## Point defects in crystals that contain boron: maximum shift of a host atom and outward shift of the neighbours

This table covers 9 point defects in crystals that contain boron. It shows maximum shift of a host atom and outward shift of the neighbours. These were computed with PET-OMat-S, using UPET.

```
crystal    crystal structure                                             defect  max. shift of a host atom (Å)  mean outward shift of neighbours (Å)
In5BP2N4                P3m1   In-on-P antisite (3-fold site), cell of 36 atoms                            0.3                                  0.31
AlGa3B2P6                 Cm                 Ga-on-B antisite, cell of 36 atoms                            0.3                                  0.28
GaB5As6                 Pmm2  Ga-on-As antisite (site 3 of 4), cell of 24 atoms                            0.1                                  0.04
Nb2CrB2               P4/mbm                       Cr vacancy, cell of 29 atoms                            0.1                                  0.00
VBC                    P-6m2                        C vacancy, cell of 35 atoms                            0.2                                  0.00
Ni23B6                 Fm-3m                        B vacancy, cell of 28 atoms                            0.0                                 -0.01
FeNiB2                  Amm2          B vacancy (site 1 of 2), cell of 23 atoms                            0.1                                 -0.03
BAs              zinc blende                 B-on-As antisite, cell of 32 atoms                            0.3                                 -0.26
LaCr2BO6                 R32                Cr-on-La antisite, cell of 40 atoms                            0.6                                 -0.53
```

There is no clear link between outward shift of the neighbours and maximum shift of a host atom in these data.